Calculated formation energy, effective electron mass and minimum direct gap for crystals of space group C2/m

Below are the formation energy, effective electron mass and minimum direct gap of 18 crystals of space group C2/m. Each value comes from a PBE+D3(BJ) calculation carried out in VASP 6.6.1.

| crystal | formation energy (eV/atom) | electron mass (mₑ) | minimum direct gap (eV) |
|---|---|---|---|
| CuBiCl4 | -0.7818 | 0.698 | 0.678 |
| AsPS3 | -0.1599 | 0.194 | 0.756 |
| GaInSe2 | -0.4722 | 0.188 | 0.839 |
| Li2P3 | -0.3519 | 0.315 | 0.839 |
| WMoTeSe3 | -0.4961 | 0.499 | 1.014 |
| NbCl4 | -1.3889 | 2.252 | 1.025 |
| B2PN | -0.2456 | 0.228 | 1.044 |
| P2TeO8 | -1.5290 | 0.695 | 1.054 |
| CdHgI4 | -0.6892 | 0.448 | 1.218 |
| Hg6Si2O7 | -1.2907 | 0.665 | 1.560 |
| InAgCl4 | -0.9630 | 0.476 | 1.865 |
| LiBiI4 | -1.0113 | 0.408 | 2.034 |
| GePbF8 | -2.0383 | 0.869 | 2.240 |
| ZrHfN2Cl2 | -1.9698 | 0.919 | 2.328 |
| LiBiCl4 | -1.3546 | 0.784 | 3.059 |
| AlAgCl4 | -1.2039 | 0.397 | 3.153 |
| MgZnBr4 | -1.3700 | 0.339 | 3.449 |
| AlCl3 | -1.6457 | 1.077 | 5.226 |

- The formation energy and the effective electron mass largely run against each other: a higher formation energy usually comes with a smaller effective electron mass.
- One exception is CuBiCl4, which has a higher formation energy than MgZnBr4 (-0.7818 eV/atom against -1.3700 eV/atom) but a larger effective electron mass (0.698 mₑ against 0.339 mₑ).
- The formation energy ranges from -2.0383 eV/atom for GePbF8 up to -0.1599 eV/atom for AsPS3.